### Table of band gaps for crystals that contain chlorine

Here are band gaps for 10 crystals that contain chlorine. The calculations used GLLB-SC and were carried out in GPAW 26.7.0. The input structures had been relaxed with PBE+D3(BJ). Mean atomic masses were not calculated by the method. They are taken from the formula.

| crystal | structure | mean atomic mass (u) | band gap (eV) |
|---|---|---|---|
| Cd3HgBr3Cl5 | Cm | 80 | 4.08 |
| CdCl2 | R-3m | 61 | 5.86 |
| Zr2CdHgP3Cl3 | Cm | 69 | 0.93 |
| Bi2Te2ICl | P3m1 | 139 | 1.82 |
| MgCl2 | R-3m | 32 | 9.47 |
| ZrTiN2Cl2 | Pmm2 | 40 | 2.18 |
| ZrHfCl4F4 | P2 | 49 | 6.65 |
| HfCl4 | P2/c | 64 | 6.37 |
| CuTe2Cl | P2_1/c | 89 | 1.18 |
| Sc2Te2ICl | P3m1 | 85 | 1.76 |

Crystals with a higher mean atomic mass mostly have a smaller band gap. Bi2Te2ICl and Zr2CdHgP3Cl3 run against this tendency. The mean atomic mass of Bi2Te2ICl is higher, at 139 u against 69 u. Yet its band gap is larger, at 1.82 eV against 0.93 eV. The mean band gap is 1.59 eV for the 3 crystals that contain tellurium. For the remaining crystals it is 5.08 eV.